Volume per atom, density, minimum optical phonon frequency and maximum zone-centre phonon frequency without LO shift computed for crystals of space group C222

This table contains calculated values of volume per atom, density, minimum optical phonon frequency and maximum zone-centre phonon frequency without LO shift for 6 crystals of space group C222. The calculations used rigid-ion Morse and were carried out in LAMMPS.

```
crystal  volume per atom (Å³)  density (g/cm³)  min. optical phonon at Γ (cm⁻¹)  max. phonon at Γ, no LO shift (cm⁻¹)
Ti2SnO6                20.707             2.77                               19                                 947.1
TiSi2O6                15.516             2.38                              −55                                1065.3
Zr2GeO6                23.800             2.72                               21                                1044.2
Si2SnO6                16.806             2.97                              −58                                1062.6
Si2GeO6                14.889             2.79                              −60                                1077.6
Ti2GeO6                18.474             2.64                               13                                1005.7
```

On the whole, volume per atom follows minimum optical phonon frequency. Entries with a higher minimum optical phonon frequency mostly show a larger volume per atom. TiSi2O6 and Si2SnO6 deviate from this tendency. TiSi2O6 has the higher minimum optical phonon frequency of the two (−55 cm⁻¹ against −58 cm⁻¹), yet its volume per atom is smaller than that of Si2SnO6 (15.516 Å³ against 16.806 Å³).

The table gives the computed phonon frequencies. Imaginary frequencies appear with a negative sign and show that the structure, in this form, is not stable.